## Volume per atom and formation energy for crystals that contain zinc

Below are the volume per atom and formation energy of 13 crystals that contain zinc. These were computed, not measured. We used HSE06 as run in the unnamed code. We did not calculate the mean atomic mass. We read it off the chemical formula.

```json
[
  {"crystal": "Sc3ZnO", "structure": "Pm-3m", "mean atomic mass (u)": 43.2, "volume per atom (Å³)": 16.5, "formation energy (eV/atom)": -1.4467},
  {"crystal": "SrZn2O3", "structure": "Cmmm", "mean atomic mass (u)": 44.4, "volume per atom (Å³)": 14.0, "formation energy (eV/atom)": -1.7248},
  {"crystal": "ZnS", "structure": "wurtzite", "mean atomic mass (u)": 48.7, "volume per atom (Å³)": 20.0, "formation energy (eV/atom)": -0.9726},
  {"crystal": "ZnS", "structure": "R3m", "mean atomic mass (u)": 48.7, "volume per atom (Å³)": 20.0, "formation energy (eV/atom)": -0.9735},
  {"crystal": "Zn6SeS5", "structure": "C2/m", "mean atomic mass (u)": 52.6, "volume per atom (Å³)": 16.8, "formation energy (eV/atom)": -0.6298},
  {"crystal": "Cu2ZnSnS4", "structure": "I-42m", "mean atomic mass (u)": 54.9, "volume per atom (Å³)": 20.2, "formation energy (eV/atom)": -0.5903},
  {"crystal": "Sr2ZnAsP", "structure": "Cmc2_1", "mean atomic mass (u)": 69.3, "volume per atom (Å³)": 26.4, "formation energy (eV/atom)": -1.0744},
  {"crystal": "ZnCu2PbSe2S2", "structure": "Fmm2", "mean atomic mass (u)": 77.7, "volume per atom (Å³)": 22.4, "formation energy (eV/atom)": -0.4377},
  {"crystal": "Zr4Ti4ZnAg3", "structure": "I4mm", "mean atomic mass (u)": 78.8, "volume per atom (Å³)": 19.0, "formation energy (eV/atom)": -0.0579},
  {"crystal": "HfZn3Ga3", "structure": "R-3m", "mean atomic mass (u)": 83.4, "volume per atom (Å³)": 18.2, "formation energy (eV/atom)": -0.2090},
  {"crystal": "ZnAu2SiSe2S2", "structure": "C2", "mean atomic mass (u)": 88.7, "volume per atom (Å³)": 22.6, "formation energy (eV/atom)": -0.3687},
  {"crystal": "Zn3In3As2PTe3", "structure": "Cm", "mean atomic mass (u)": 92.0, "volume per atom (Å³)": 28.3, "formation energy (eV/atom)": -0.4723},
  {"crystal": "Zn3Hg2Se5", "structure": "Imm2", "mean atomic mass (u)": 99.2, "volume per atom (Å³)": 25.5, "formation energy (eV/atom)": -0.6398}
]
```

We saw a tendency in the table. Where the mean atomic mass was higher, the formation energy was mostly higher too. An exception appeared with Zn3Hg2Se5. Its mean atomic mass of 99.2 u exceeded the 77.7 u of ZnCu2PbSe2S2. Its formation energy of -0.6398 eV/atom was nonetheless lower than that of ZnCu2PbSe2S2, which was -0.4377 eV/atom. The formation energy was highest for Zr4Ti4ZnAg3 (-0.0579 eV/atom) and lowest for SrZn2O3 (-1.7248 eV/atom). These calculations did not show whether every crystal here can be made. Some exist only on paper.